Table of mean nearest-neighbour distance and surface energy for films with (10-10) faces that contain germanium

The table lists 10 films with (10-10) faces that contain germanium together with their mean nearest-neighbour distance and surface energy. All values were calculated with PET-OMat-S in UPET 0.3.1.

| crystal | crystal structure | film | mean nearest-neighbour distance (Å) | surface energy (J/m²) |
|---|---|---|---|---|
| GeSn(10-10) | NiAs type | 10.7 Å | 2.88 | 0.374 |
| Zr6GeBi2(10-10) | P-62m | 13.2 Å | 2.85 | 1.117 |
| ScAgGe(10-10) | P-62m | 3.9 Å | 2.69 | 1.193 |
| TiAgGe(10-10) | P-62m | 17.5 Å | 2.62 | 1.253 |
| FeGe(10-10) | P6/mmm | 7.1 Å | 2.43 | 1.258 |
| TiPdGe(10-10) | P-62m | 15.4 Å | 2.56 | 1.560 |
| Ni2Ge(10-10) | P6_3/mmc | 7.0 Å | 2.37 | 1.593 |
| Zr3Ti3SiGe2(10-10) | P-62m | 18.2 Å | 2.68 | 1.930 |
| MgGeN2(10-10) | R-3m | 4.3 Å | 2.00 | 2.081 |
| NbCrGe(10-10) | P-62m | 17.4 Å | 2.53 | 2.288 |

For NbCrGe(10-10) the surface energy is 2.288 J/m², the highest value in the table. For GeSn(10-10) it is 0.374 J/m², the lowest value. There is a general trend between the mean nearest-neighbour distance and the surface energy. It is not strict, but a larger mean nearest-neighbour distance mostly means a lower surface energy. An example against the trend is Zr3Ti3SiGe2(10-10) compared with FeGe(10-10). With 2.68 Å against 2.43 Å, Zr3Ti3SiGe2(10-10) has the larger mean nearest-neighbour distance. Its surface energy, however, is higher: 1.930 J/m² against 1.258 J/m². Likewise, NbCrGe(10-10) does not follow the tendency when set beside Ni2Ge(10-10). Its mean nearest-neighbour distance of 2.53 Å is larger than the 2.37 Å of Ni2Ge(10-10). Its surface energy of 2.288 J/m² is nevertheless higher than the 1.593 J/m² of Ni2Ge(10-10).